For 7 crystals of four elements, the band gaps given below were obtained from PBEsol+D3(BJ) calculations performed with SIESTA 5.4.2. The crystal structures had previously been relaxed with r2SCAN+D3(BJ). Unlike the other columns, the mean atomic mass is determined by the formula alone and is not a result of the calculations.

```
crystal,structure,band gap (eV),mean atomic mass (u)
H9C14NO,P2_1/c,0.50,8
Al4TeSe2S,P3m1,0.67,53
Ga7InSe7S,P3m1,0.87,74
Ga4TeSe2S,P3m1,0.47,75
GaIn3Se2S2,R3m,0.50,80
In4TeSe2S,P3m1,0.27,97
BiSbTe2Se,P2/m,0.17,133
```

The band gap ranges from 0.17 eV for BiSbTe2Se to 0.87 eV for Ga7InSe7S. The data indicate an inverse tendency: where the mean atomic mass is higher, the band gap is mostly smaller. Not all crystals follow this pattern. The mean atomic mass is higher for Ga7InSe7S (74 u) than for H9C14NO (8 u), whereas the band gap of Ga7InSe7S (0.87 eV) is larger than that of H9C14NO (0.50 eV). Although Ga7InSe7S and Ga4TeSe2S have nearly the same mean atomic mass (74 u and 75 u), their band gap differs markedly (0.87 eV and 0.47 eV). For the 4 crystals that contain tellurium, the mean band gap amounts to 0.40 eV. The remaining crystals average 0.62 eV. Along the series Al4TeSe2S 0.67 eV, Ga4TeSe2S 0.47 eV, In4TeSe2S 0.27 eV, in which a single element is replaced by its heavier congener, the band gap falls monotonically.